We calculated the longitudinal speed of sound, transverse speed of sound, Poisson's ratio and shear modulus of 9 crystals of space group Pmm2 with PET-OMat-S. The calculations were run in UPET 0.3.1. The results are in the table.

```
crystal,longitudinal speed of sound (km/s),transverse speed of sound (km/s),Poisson's ratio,shear modulus (GPa)
MnPdS2,3.815,1.59,0.395,12
InTlAsP,3.595,1.99,0.278,24
Ni3Cu3Sb2,4.440,2.02,0.370,38
AgPtW2,4.255,1.80,0.391,57
Fe2NiPd,5.008,2.54,0.327,59
TiTaPb2O6,5.162,2.80,0.291,73
MnCoNiPt,4.351,2.49,0.257,75
Nb5VCoRh,6.002,3.19,0.303,88
Ru5Mo3,6.055,3.15,0.314,113
```

In most cases, a higher transverse speed of sound goes with a higher longitudinal speed of sound. There may be exceptions. Compare InTlAsP with MnPdS2. The transverse speed of sound is higher for InTlAsP (1.99 km/s) than for MnPdS2 (1.59 km/s). But the longitudinal speed of sound of InTlAsP (3.595 km/s) is lower than that of MnPdS2 (3.815 km/s). Nb5VCoRh has the highest transverse speed of sound in the table, at 3.19 km/s. MnPdS2 has the lowest transverse speed of sound, at 1.59 km/s.